This entry collects the shear modulus and Poisson's ratio of 8 crystals of space group Pmmm. All values come from r2SCAN calculations run in the unnamed code.

| crystal | shear modulus (GPa) | Poisson's ratio |
|---|---|---|
| Sc3AlN4 | 167 | 0.1993 |
| Al4NiIr2Ru | 129 | 0.2578 |
| TiVSi2 | 65 | 0.3173 |
| VPdPt | 101 | 0.3174 |
| MnInNiRh | 60 | 0.3297 |
| NiPtW2 | 96 | 0.3533 |
| TiNbCu2 | 45 | 0.3657 |
| Nb3AgPtW3 | 58 | 0.3864 |

As a rule, though with exceptions, a crystal whose Poisson's ratio is higher has a lower shear modulus. Compare VPdPt with TiVSi2. The former has the higher Poisson's ratio, 0.3174 against 0.3173, but its shear modulus is higher, 101 GPa against 65 GPa. No crystal here exceeds Sc3AlN4 in shear modulus, and none falls below TiNbCu2, whose value of 45 GPa compares with 167 GPa for Sc3AlN4.